Crystals of space group R-3m that contain palladium compared by maximum atomic spin moment and density

Below are 7 crystals of space group R-3m that contain palladium. For each, the table gives maximum atomic spin moment and density, calculated with PBE in the unnamed code.

```
crystal	max. spin moment of an atom (μB)	density (g/cm³)
FePd4	3.081	10.8
FePd	2.974	9.7
Ni4Pd	0.759	9.5
Co5Pd2	1.855	9.7
CoPd	1.958	10.3
MnPd	3.779	8.8
Fe4Pd3	2.869	9.3
```

Of all the crystals here, FePd4 has the highest density. Its value is 10.8 g/cm³. The lowest density is that of MnPd, 8.8 g/cm³. Compare density with maximum atomic spin moment. No clear pattern emerges in this table.